The substitution energy and distance to the site's neighbours shown for these 14 point defects in crystals that contain selenium come from r2SCAN calculations run in the unnamed plane-wave code.

| crystal | crystal structure | defect | substitution energy (eV) | mean distance to neighbours (Å) |
|---|---|---|---|---|
| Sc2Ge2Te4Se | Cm | Pb-doped, cell of 36 atoms | 2.72 | 3.141 |
| La4Se3S | Pm-3m | I-doped, cell of 32 atoms | 2.18 | 3.275 |
| Mg2SeS | R3m | Br-doped, cell of 32 atoms | 2.16 | 2.747 |
| GaCuSe2 | I-42d | Bi-doped, cell of 32 atoms | 2.16 | 2.623 |
| Mg3Pb4Se4S3 | R3m | As-doped, cell of 42 atoms | 1.94 | 2.861 |
| TaSn2Se3S3 | – | As-doped, sheet, cell of 27 atoms | 1.63 | 2.616 |
| GaCuHg2Se4 | I-4 | Sn-doped, cell of 40 atoms | 1.40 | 2.644 |
| ScSiSe3 | – | Ge-doped, sheet, cell of 40 atoms | 0.53 | 2.354 |
| HfTiSe4 | – | La-doped, sheet, cell of 36 atoms | 0.48 | 2.930 |
| HgSe | zinc blende | S-doped, cell of 54 atoms | 0.08 | 2.587 |
| Ag4TeSe5 | I4/m | S-doped, cell of 30 atoms | 0.05 | 2.751 |
| Cu2ZnSnSe4 | I-42m | O-doped, cell of 32 atoms | −0.41 | 2.088 |
| CaHgGeSe3 | P-6 | In-doped, cell of 36 atoms | −0.64 | 2.499 |
| Cu3SbSe4 | I-42m | Ti-doped, cell of 32 atoms | −2.73 | 2.432 |

The largest distance to the site's neighbours is found for I-doped La4Se3S and the smallest for O-doped Cu2ZnSnSe4, with 3.275 Å and 2.088 Å. Crystals with a higher substitution energy tend to have a larger distance to the site's neighbours, though not in every case.

Bi-doped GaCuSe2 runs against this: its substitution energy is higher than that of La-doped HfTiSe4 (2.16 eV against 0.48 eV), yet its distance to the site's neighbours is smaller (2.623 Å against 2.930 Å). A mean distance to the site's neighbours of 2.447 Å holds for the 4 crystals that contain copper, and one of 2.776 Å for the others.